The table below lists the band gap and mean nearest-neighbour distance of 16 crystals of space group P3, calculated with PBE in GPAW.

| crystal | band gap (eV) | mean nearest-neighbour distance (Å) |
|---|---|---|
| K3SO2 | 1.7 | 2.175 |
| Si9SnC2 | 0.6 | 2.020 |
| K4TaSbO6 | 3.0 | 2.206 |
| Ta3Nb2VN6 | 0.0 | 2.053 |
| Si3Ge | 0.4 | 2.380 |
| Ge7Sn5 | 0.0 | 2.599 |
| TiSi3O8 | 4.2 | 1.649 |
| HfSi3O8 | 5.0 | 1.660 |
| ZrSi3O8 | 5.1 | 1.660 |
| RbKAl2Ge2O8 | 3.6 | 1.952 |
| Hf3W2MoN6 | 0.0 | 2.098 |
| Si5Ge7 | 0.2 | 2.412 |
| ZrSi2GeO8 | 4.3 | 1.675 |
| Ge7Pb5 | 0.0 | 2.647 |
| Ta3VCr2C6 | 0.0 | 2.023 |
| Na3Sc3Ag6AsP5 | 0.0 | 2.672 |

The mean nearest-neighbour distance and the band gap broadly move in opposite directions: crystals with a larger mean nearest-neighbour distance mostly show a smaller band gap. The tendency does not hold for Si3Ge and Ta3VCr2C6. The mean nearest-neighbour distance is 2.380 Å for Si3Ge and 2.023 Å for Ta3VCr2C6, while the band gap is 0.4 eV and 0.0 eV respectively, so the band gap of Si3Ge is larger. The largest mean nearest-neighbour distance in the table belongs to Na3Sc3Ag6AsP5, at 2.672 Å, and the smallest to TiSi3O8, at 1.649 Å. Measured band gaps are usually larger than those obtained with PBE.